Data on point defects in crystals that contain antimony: change in volume per atom and distance to the site's neighbours

The values in this table are calculated change in volume per atom and distance to the site's neighbours for 12 point defects in crystals that contain antimony, obtained with CHGNet 0.3.0 as implemented in the chgnet package.

```
crystal,crystal structure,defect,change in volume (%),mean distance to neighbours (Å)
GaSb,zinc blende,"Br-doped, cell of 32 atoms",0.299,2.82
SrCu2Sb2,P4/nmm,25% Bi,1.665,2.74
AlGa4InSb6,P3m1,"Cd-doped, cell of 36 atoms",0.684,2.81
Ga3In2Sb5,C2,"Zn-doped, cell of 30 atoms",-0.537,2.68
Al5Sb2As2P,Cm,"Te-doped, cell of 30 atoms",0.185,2.76
GaInSbAs,P3m1,25% Sn,0.842,2.73
Al4SbAsP2,Pm,25% Si,2.073,2.48
SrFe4Sb12,Im-3,25% Ru,1.415,2.67
Al2In2Sb2AsP,Pmm2,12.5% Sn,1.814,2.72
K5Sr2Sb3,I4/mmm,"Rb-doped, cell of 30 atoms",0.142,3.90
Li2NbSbO6,R3,"Ni-doped, cell of 40 atoms",0.591,2.12
InSb,Cmc2_1,"12.5% Ti, +3.6% biaxial strain in the (11-20) plane",-1.759,2.65
```

Of all entries, Al4SbAsP2 with 25% Si has the largest change in volume per atom (2.073 %) and InSb with 12.5% Ti the smallest (-1.759 %). Within this table, the distance to the site's neighbours does not follow the change in volume per atom in any clear way. The mean change in volume per atom is 1.357 % for the 3 crystals that contain phosphorus and 0.371 % for the others.